# Point defects in crystals that contain oxygen: maximum gap near the Fermi level, distance to the site's neighbours and change in volume per atom

Below are maximum gap near the Fermi level, distance to the site's neighbours and change in volume per atom for 12 point defects in crystals that contain oxygen. The values come from rev-vdW-DF2 calculations run in CP2K.

| crystal | crystal structure | defect | max. gap near the Fermi level (eV) | mean distance to neighbours (Å) | change in volume (%) |
|---|---|---|---|---|---|
| AlHO2 | Cmc2_1 | 12.5% Si, +0.8% biaxial strain in the (010) plane | 4.8 | 1.838 | 3.85 |
| RbReO4 | I4_1/a | Tc-doped, cell of 24 atoms | 3.6 | 1.737 | 0.06 |
| LaTaO4 | Cmc2_1 | Hf-doped, cell of 24 atoms | 3.6 | 2.512 | −3.84 |
| La3NbO7 | Pnma | Y-doped, cell of 44 atoms | 2.9 | 2.332 | −0.83 |
| LaCuO2 | R-3m | Y-doped, cell of 32 atoms | 2.6 | 2.325 | −2.02 |
| SrSiO3 | cubic perovskite | Ag-doped, cell of 40 atoms | 2.4 | 2.622 | −0.54 |
| Ba2HfTiO6 | Fm-3m | Zr-doped, cell of 40 atoms | 2.3 | 2.115 | 0.47 |
| SiGe3O8 | P2/m | 16.7% Al | 2.2 | 1.895 | −0.72 |
| BaTiO3 | Amm2 | Y-doped, cell of 40 atoms | 2.0 | 2.767 | −2.82 |
| HfSn3O8 | C222 | Sb-doped, cell of 48 atoms | 1.6 | 2.121 | 0.95 |
| LiSn2SbO6 | R3 | Nb-doped, cell of 30 atoms | 1.2 | 2.039 | 1.19 |
| Ru2BiAsO6 | R3 | P-doped, cell of 40 atoms | 0.6 | 1.763 | 0.69 |

Of all entries, Y-doped BaTiO3 shows the largest distance to the site's neighbours (2.767 Å) and Tc-doped RbReO4 the smallest (1.737 Å). Mostly, the change in volume per atom is smaller in crystals whose distance to the site's neighbours is larger. Against the trend, Nb-doped LiSn2SbO6 has a larger distance to the site's neighbours than Tc-doped RbReO4, 2.039 Å against 1.737 Å, and a change in volume per atom that is larger, 1.19 % against 0.06 %.